### Table of ionisation energy, electron affinity and minimum direct gap for sheets that contain selenium

This table reports calculated ionisation energy, electron affinity and minimum direct gap for 9 sheets that contain selenium. The calculations were made with SCAN in VASP. The structures used here had previously been relaxed with PBE+D3(BJ).

| crystal | form | ionisation energy (eV) | electron affinity (eV) | minimum direct gap (eV) |
|---|---|---|---|---|
| WTeSe | 4 layers | 4.20 | 3.457 | 1.48 |
| BiSbTe2Se | 2 layers | 4.98 | 4.472 | 0.55 |
| Sb4Te3Se3 | 2 layers | 4.98 | 4.638 | 0.37 |
| Bi2Te2Se | 3 layers | 5.08 | 4.651 | 0.43 |
| MoSe2 | 2 layers | 5.27 | 4.031 | 1.61 |
| As2Se3 | 3 layers | 5.34 | 4.506 | 0.89 |
| Sb2Se3 | single layer | 5.35 | 4.372 | 1.00 |
| BiSbTeSe2 | 3 layers | 5.42 | 4.872 | 0.55 |
| InSe | turned 180°, Se over a hollow | 5.85 | 4.579 | 1.32 |

Of the crystals in the table, MoSe2 has the largest minimum direct gap (1.61 eV) and Sb4Te3Se3 the smallest (0.37 eV). Where one crystal has a larger minimum direct gap than another, its electron affinity is in most cases smaller.

Compared with Sb4Te3Se3, BiSbTeSe2 has a larger minimum direct gap, 0.55 eV against 0.37 eV. Its electron affinity, however, is larger: 4.872 eV for BiSbTeSe2 and 4.638 eV for Sb4Te3Se3. InSe and BiSbTe2Se form another exception. In my results the minimum direct gap of InSe is 1.32 eV and that of BiSbTe2Se is 0.55 eV, making it the larger minimum direct gap of the two. The electron affinity of InSe, however, is 4.579 eV, which is larger than the 4.472 eV found for BiSbTe2Se. The mean minimum direct gap is 0.51 eV for the 3 crystals that contain bismuth and 1.11 eV for the others.